Density of states near the Fermi level and Fermi velocity of elemental crystals

Here we compare 6 elemental crystals. For each one the table gives the density of states near the Fermi level and Fermi velocity. The values come from r2SCAN+rVV10 calculations in VASP 6.6.1. The geometries are those relaxed with PBE, not with the method used for the values.

```
crystal  structure  DOS within 0.2 eV of the Fermi level (states/eV per atom)  mean Fermi velocity (×10⁵ m/s)
Sc             hcp                                                       1.90                           2.378
Ir             hcp                                                       1.19                           5.279
Fe             bcc                                                       0.72                           4.434
Mo             bcc                                                       0.56                           8.360
In             bcc                                                       0.46                          15.392
Ag             fcc                                                       0.26                          14.496
```

The density of states near the Fermi level and the Fermi velocity tend to move in opposite directions. A higher density of states near the Fermi level usually goes with a lower Fermi velocity. An exception is Ir against Fe: Ir has the higher density of states near the Fermi level of the two (1.19 states/eV per atom against 0.72 states/eV per atom), yet its Fermi velocity of 5.279 ×10⁵ m/s is higher than that of Fe (4.434 ×10⁵ m/s). Sc shows the lowest Fermi velocity, 2.378 ×10⁵ m/s. In shows the highest, 15.392 ×10⁵ m/s.